The 11 crystals of space group C2/c that contain carbon in the table come with their lattice parameter a, band gap and density. These are PBE results from GPAW.

| crystal | a (Å) | band gap (eV) | density (g/cm³) |
|---|---|---|---|
| Ta2NbC3 | 5.48 | 0.00 | 12.1 |
| ZrTaAlC3 | 5.45 | 0.00 | 8.1 |
| HfTaMoC3 | 5.51 | 0.00 | 12.0 |
| HfTaWC3 | 5.51 | 0.00 | 14.2 |
| ZrTa2C3 | 5.57 | 0.00 | 11.5 |
| HfTaVC3 | 5.47 | 0.00 | 11.2 |
| Si5C3 | 6.73 | 0.42 | 2.8 |
| BaC2 | 7.65 | 2.15 | 3.8 |
| SrC2 | 7.07 | 2.29 | 3.2 |
| NaLiC2 | 6.44 | 3.48 | 1.5 |
| CO2 | 7.21 | 6.93 | 3.1 |

Of all entries, BaC2 has the largest lattice parameter a, 7.65 Å. ZrTaAlC3 has the smallest one, 5.45 Å. Where the lattice parameter a is larger, the band gap is usually larger too. The tendency does not hold for BaC2 compared with NaLiC2. BaC2 has the larger lattice parameter a, 7.65 Å against 6.44 Å. Its band gap of 2.15 eV is still smaller than the 3.48 eV of NaLiC2. Averaged over the 6 crystals that contain tantalum, the lattice parameter a is 5.50 Å. For the rest it is 7.02 Å.